# Results for crystals that contain zirconium: densities of states near the Fermi level

The table below contains 12 crystals that contain zirconium, together with their densities of states near the Fermi level as calculated in SIESTA 5.4.2 with LDA. Before these calculations, the structures were relaxed with r2SCAN. The mean atomic mass is not a result of the calculations, but follows directly from the formula.

```
crystal	structure	mean atomic mass (u)	DOS within 0.2 eV of the Fermi level (states/eV per atom)
Zr2CS	P6_3/mmc	56.6	0.22
Zr3W2N5	P-6m2	71.1	0.26
ZrHf3N4	Pm-3m	85.3	0.31
ZrHfSiGe	Pm	92.6	0.31
ZrHf2TaN4	P3m1	85.6	0.34
ZrHf2TiN4	C2/m	69.0	0.36
ZrNb2CN2	I4/mmm	52.8	0.39
ZrTi2VN4	C2/m	36.7	0.46
Zr5HfAgAu2	Fmm2	126.3	0.61
ZrNi4Sn	F-43m	74.1	1.00
ZrAlCu	Imma	60.6	1.16
ZrNbFe2	Amm2	74.0	1.19
```

The mean atomic mass and the density of states near the Fermi level show no clear relation in this table. Among these crystals, the density of states near the Fermi level of ZrNbFe2 is the highest, at 1.19 states/eV per atom. That of Zr2CS is the lowest, at 0.22 states/eV per atom. The mean density of states near the Fermi level is 0.35 states/eV per atom for the 6 crystals that contain nitrogen and 0.75 states/eV per atom for the others.